Below are 9 crystals that contain oxygen. Their band gaps were calculated using PBEsol as implemented in GPAW. All structures were relaxed with PBE before these calculations. The mean atomic mass column is derived from the formula and is not a result of the runs.

```
crystal	structure	mean atomic mass (u)	band gap (eV)
ScTaAl2O7	Cmmm	35.62	1.937
Zn3SnO4	P3m1	47.36	0.172
ZnAl2PbO6	P-6m2	42.25	0.000
NbVO4	Imm2	34.64	0.000
GeO2	P4_2/mnm	34.88	0.921
HfTiPb2O6	I4/m	73.68	2.064
B3BiO6	C2	33.74	3.866
Ba2TaRuO6	Fm-3m	65.27	0.000
Sr2ZrTiO6	Pmm2	41.03	2.484
```

Knowing the band gap of a crystal here says little about its mean atomic mass.